## Table of crystals that contain aluminium with their band gaps

The following table collects calculated band gaps for 13 crystals that contain aluminium. We obtain them with RPBE in Quantum ESPRESSO. The crystal structures come from an earlier relaxation with PBEsol. Unlike the other columns, the mean atomic mass comes from the formula alone, not from the calculations.

```
crystal     structure  mean atomic mass (u)  band gap (eV)
AlBO3            R-3c                 17.16          6.007
Ga3AlAs4        P-4m2                 66.98          0.947
Al2Ga2InP5        R3m                 46.31          1.361
InAlSb2          P3m1                 96.33          0.504
AlFeMo           I4mm                 59.59          0.000
TiAl2Co        P4/mmm                 40.19          0.000
Ga3AlN4         P-4m2                 36.52          2.389
AlGa2P3         I-4m2                 43.23          1.716
AlInO3           R-3c                 37.96          2.281
Al4SbAs2P        Pmm2                 51.31          1.014
AlIn2As3         P3m1                 80.23          0.354
Al2GaP3         I-4m2                 36.10          1.698
Al2SbAs        Pmn2_1                 62.66          0.942
```

The band gap and the mean atomic mass tend to move in opposite directions: a larger band gap usually comes with a lower mean atomic mass. Compare Ga3AlAs4 with TiAl2Co: the band gap is 0.947 eV for Ga3AlAs4 and 0.000 eV for TiAl2Co, while the mean atomic mass is 66.98 u and 40.19 u. So the crystal with the larger band gap here has the higher mean atomic mass.